Young's modulus and elastic constant C33 for a set of crystals that contain vanadium

The table lists the Young's modulus and elastic constant C33 of 17 crystals that contain vanadium, calculated with PET-MAD-S 1.6 in UPET. The mean atomic masses listed are formula-based values, not calculation results.

| crystal | structure | mean atomic mass (u) | Young's modulus (GPa) | C33 (GPa) |
|---|---|---|---|---|
| NaLiVBiO6 | R3 | 38.58 | 87 | 46.4 |
| Ba2VBiN4 | P4mm | 73.83 | 64 | 103.4 |
| MgV3Cu3Pd | P4mm | 59.27 | 126 | 145.7 |
| TiVGe2 | R-3m | 61.02 | 163 | 162.4 |
| V2GaP | P6_3/mmc | 50.65 | 198 | 175.8 |
| NbVC | I-4m2 | 51.95 | 217 | 241.8 |
| Zr3VRu3Si2 | P-62m | 76.00 | 248 | 283.7 |
| V2Al5 | P4/mbm | 33.83 | 184 | 316.9 |
| HfVSiN | R3m | 67.88 | 210 | 338.9 |
| Ti2VCN2 | P3m1 | 31.12 | 386 | 407.3 |
| ScV2N2Cl | P-6m2 | 35.05 | 230 | 468.8 |
| Ti2VCN2 | I4/mmm | 31.12 | 378 | 483.3 |
| Ti3VC4 | I4/mmm | 30.32 | 411 | 520.9 |
| HfVN2 | P-6m2 | 64.36 | 454 | 646.1 |
| Nb4VC2N3 | P-6m2 | 48.86 | 432 | 666.0 |
| VW2CN2 | P3m1 | 76.44 | 455 | 704.7 |
| TaV2N3 | P-6m2 | 54.14 | 586 | 793.2 |

Crystals with a higher Young's modulus tend to have a higher elastic constant C33. For NbVC and V2Al5 the trend does not hold: NbVC has the higher Young's modulus (217 GPa, 184 GPa for V2Al5), and its elastic constant C33 of 241.8 GPa is lower than the 316.9 GPa of V2Al5. Another exception concerns Zr3VRu3Si2 and HfVSiN. Although Zr3VRu3Si2 has the higher Young's modulus of the two (248 GPa against 210 GPa), the elastic constant C33 of Zr3VRu3Si2 is lower (283.7 GPa against 338.9 GPa).